Computed values of transverse speed of sound and linear thermal expansion coefficient at 300 K for crystals of space group R-3m

The table lists the transverse speed of sound and linear thermal expansion coefficient at 300 K of 17 crystals of space group R-3m, as calculated with PBEsol in VASP.

| crystal | transverse speed of sound (km/s) | linear thermal expansion at 300 K (×10⁻⁶/K) |
|---|---|---|
| Ba2SbCl | 1.663 | 27.3 |
| TlSbTe2 | 1.721 | 19.9 |
| CsBiSe2 | 1.748 | 17.9 |
| CdPbSe2 | 1.774 | 18.3 |
| NaInSe2 | 2.208 | 20.0 |
| LaCuO2 | 2.211 | 2.6 |
| NaYSe2 | 2.434 | 18.3 |
| NaLaO2 | 2.648 | 19.2 |
| Al3Ag | 2.666 | 18.2 |
| RbYS2 | 2.772 | 14.3 |
| Sr2HN | 2.776 | 14.3 |
| NaYO2 | 3.585 | 14.9 |
| Y2HfB6 | 5.224 | 5.7 |
| Mg2HfB6 | 5.270 | 6.7 |
| ZrAl2B6 | 5.444 | 9.3 |
| HfV2B6 | 5.552 | 5.7 |
| ZrNb2B6 | 5.790 | 5.2 |

Of all entries, the transverse speed of sound is highest for ZrNb2B6 (5.790 km/s) and lowest for Ba2SbCl (1.663 km/s). The transverse speed of sound is mostly lower where the linear thermal expansion coefficient at 300 K is larger. This tendency is not followed by NaYO2 and LaCuO2. Although NaYO2 has the larger linear thermal expansion coefficient at 300 K (14.9 ×10⁻⁶/K against 2.6 ×10⁻⁶/K), its transverse speed of sound is higher (3.585 km/s against 2.211 km/s).